Calculations with PET-OMat-S in UPET 0.3.1 provided the distance to the site's neighbours and change in volume per atom of the 14 point defects in crystals that contain oxygen collected in the following table.

| crystal | crystal structure | defect | mean distance to neighbours (Å) | change in volume (%) |
|---|---|---|---|---|
| Ta3VO10 | Pm | 2.5% N | 2.0118 | 0.32 |
| Bi2O3 | P31c | 12.5% Cd | 2.3272 | 0.63 |
| ZrO2 | P4_2/nmc | 25% Ta | 1.9531 | -1.14 |
| MgZnO2 | Pmc2_1 | In-doped, cell of 32 atoms | 2.1404 | 3.02 |
| TiZnO3 | R3c | Bi-doped, cell of 40 atoms | 2.1899 | 3.76 |
| BaMoO4 | I4_1/a | Ti-doped, cell of 24 atoms | 1.8292 | 0.26 |
| Zr3TiO8 | P-43m | Bi-doped, cell of 48 atoms | 2.1221 | 1.98 |
| NiO | rock salt | 6.25% Cu | 2.1307 | 0.06 |
| Ta2NbSbO10 | Cm | 5% N | 1.9988 | 0.12 |
| AlGaO3 | Cm | 8.33% N | 1.9244 | 1.11 |
| SiO2 | P3_221 | 16.7% Al | 1.7418 | 7.51 |
| MnCdO2 | R-3m | Bi-doped, cell of 28 atoms | 2.3811 | 3.99 |
| MnFe2O4 | spinel | Ru-doped, cell of 28 atoms | 2.0543 | 0.22 |
| NbO2 | I4_1/a | Ta-doped, cell of 24 atoms | 2.0441 | -0.24 |

The largest distance to the site's neighbours in the table belongs to Bi-doped MnCdO2, with 2.3811 Å. The smallest distance to the site's neighbours is that of SiO2 with 16.7% Al, with 1.7418 Å. Within this table, the distance to the site's neighbours and the change in volume per atom show no clear relation to each other.